**Values of lattice parameter a and elastic constant C12 for crystals with the half-Heusler structure**

The table below lists the lattice parameter a and elastic constant C12 of 6 crystals with the half-Heusler structure, calculated with AM05 in SIESTA 5.4.2.

```
crystal	a (Å)	C12 (GPa)
VCoSi	5.37	132.56
TaNiSi	5.60	153.59
NbNiSi	5.61	141.33
LiAlSi	5.92	33.03
LiAlGe	5.99	29.33
LiAlSn	6.41	29.26
```

There is a general tendency for the lattice parameter a to be smaller when the elastic constant C12 is higher. Compared with VCoSi, TaNiSi has a higher elastic constant C12 (153.59 GPa versus 132.56 GPa) but a larger lattice parameter a (5.60 Å versus 5.37 Å), contrary to the general pattern. The largest lattice parameter a belongs to LiAlSn (6.41 Å), the smallest to VCoSi (5.37 Å).